The table lists the density, minimum optical phonon frequency, mean nearest-neighbour distance and maximum zone-centre phonon frequency without LO shift of 8 crystals of three elements, which we calculate with SevenNet-l3i5 in SevenNet.

| crystal | density (g/cm³) | min. optical phonon at Γ (cm⁻¹) | mean nearest-neighbour distance (Å) | max. phonon at Γ, no LO shift (cm⁻¹) |
|---|---|---|---|---|
| ZrHf3N2 (Amm2) | 11.50 | 36.4 | 2.2409 | 468.1 |
| NaAlPb (P4/nmm) | 5.26 | −43.3 | 3.0576 | 184.3 |
| Fe7Pd6Pt (P4/mmm) | 10.33 | 28.7 | 2.6636 | 325.9 |
| WMoO6 (I4/mmm) | 5.44 | −228.8 | 1.9256 | 972.6 |
| WMoO6 (P4mm) | 5.36 | −106.1 | 1.8534 | 978.6 |
| B3AsP2 (Cmc2_1) | 3.78 | 119.8 | 1.9807 | 729.3 |
| Co2PdGe (Heusler) | 9.66 | 175.4 | 2.5497 | 244.3 |
| AlCo3C (Pm-3m) | 6.94 | 108.2 | 2.0161 | 552.2 |

Crystals with a higher maximum zone-centre phonon frequency without LO shift mostly have a smaller mean nearest-neighbour distance. Fe7Pd6Pt departs from this tendency. Its maximum zone-centre phonon frequency without LO shift is higher than that of Co2PdGe (325.9 cm⁻¹ against 244.3 cm⁻¹), but its mean nearest-neighbour distance is larger (2.6636 Å against 2.5497 Å). Among the crystals, WMoO6 (P4mm) reaches the highest maximum zone-centre phonon frequency without LO shift with 978.6 cm⁻¹, while NaAlPb shows the lowest maximum zone-centre phonon frequency without LO shift with 184.3 cm⁻¹. In this table, a negative frequency stands for an imaginary one. An imaginary frequency shows that the structure is not stable in this form.